We calculated the change in volume per atom and distance to the site's neighbours of 10 point defects in crystals that contain tellurium with PBEsol, using VASP, and the results are listed below.

```
crystal	crystal structure	defect	change in volume (%)	mean distance to neighbours (Å)
ZnGaInTe4	I-4	Ag-doped, cell of 35 atoms	-0.4	2.74
Sn4Te3Se	C2/m	25% Al	-6.5	2.85
TeSe	C2	8.33% Bi	0.0	2.81
GeSn2Te2Se	P3m1	In-doped, cell of 24 atoms	-1.1	3.13
Zn5HgTe4Se2	P3m1	As-doped, cell of 36 atoms	-0.3	2.50
PtTe	R-3m	In-doped, cell of 28 atoms	1.4	2.83
Zn2TeSe	P2	Br-doped, cell of 24 atoms	-0.4	2.89
ZnHgTeSe	P3m1	Br-doped, cell of 36 atoms	-0.2	2.91
CdSn2Te2Se	P3m1	As-doped, cell of 24 atoms	-1.0	2.86
Mg3Te2Se	C2/m	25% Cl	1.4	2.96
```

In this table there is no clear relation between distance to the site's neighbours and change in volume per atom. Taking only the 3 crystals that contain tin, the mean change in volume per atom comes to -2.9 %. The rest of the table gives 0.2 %.